### Calculated Grüneisen parameter, elastic constant C12, Debye temperature and shear modulus of crystals of three elements

This brief records the Grüneisen parameter, elastic constant C12, Debye temperature and shear modulus calculated for 12 crystals of three elements. All values came from PET-OMAD-S calculations run in UPET.

```
crystal,Grüneisen parameter at 300 K,C12 (GPa),elastic Debye temperature (K),shear modulus (GPa)
TaSi2C3 (I-4m2),0.3,77.8,521.5,82
AlIn2P3 (I-4m2),0.5,33.4,332.4,34
GaAlAs2 (I-42d),0.5,48.8,334.4,37
YScN2 (R3m),0.6,99.4,393.9,37
MgPdF6 (R-3),0.8,-2.1,376.8,29
In4SbP3 (I-42m),0.9,45.9,256.8,28
SrZn2P2 (P-3m1),1.2,33.5,376.8,45
MgGeO3 (R-3),1.2,134.4,680.6,95
MgPdBi (half-Heusler),2.1,60.0,202.5,25
YOF (R-3m),2.1,95.5,483.6,62
SrAg2Ge2 (I4/mmm),2.2,26.0,259.4,33
LiAg2Si (Heusler),2.3,80.7,290.8,32
```

MgGeO3 had the highest Debye temperature, at 680.6 K, and MgPdBi the lowest, at 202.5 K. Where the Debye temperature was higher, the shear modulus was usually higher too. MgPdF6 and AlIn2P3 went against this tendency. MgPdF6 had the higher Debye temperature (376.8 K against 332.4 K), yet its shear modulus (29 GPa) was lower than that of AlIn2P3 (34 GPa).